### Calculated minimum direct gap and formation energy of crystals that contain oxygen

Listed below are 7 crystals that contain oxygen with their minimum direct gap and formation energy, as computed with PBE in CP2K 2026.2.

```
crystal	structure	minimum direct gap (eV)	formation energy (eV/atom)
Sr3Zr2HfO9	Cmmm	3.70	-3.32
HfSiO4	Ima2	4.80	-3.00
HfSi3O8	Pmm2	3.34	-2.65
AlPO4	P6_3mc	5.30	-2.57
Mg2TiSnO6	R3	3.01	-2.39
TiGe3O8	Immm	1.50	-1.85
NaCoO2	P-3m1	0.98	-1.26
```

NaCoO2 has the highest formation energy in the table, -1.26 eV/atom. The lowest value, -3.32 eV/atom, belongs to Sr3Zr2HfO9. The table shows a tendency for the minimum direct gap and the formation energy to vary in opposite directions. AlPO4 departs from this tendency: its minimum direct gap is larger than that of Sr3Zr2HfO9 (5.30 eV against 3.70 eV), yet its formation energy is higher (-2.57 eV/atom against -3.32 eV/atom). The mean formation energy is -2.99 eV/atom for the 3 crystals that contain hafnium and -2.02 eV/atom for the rest.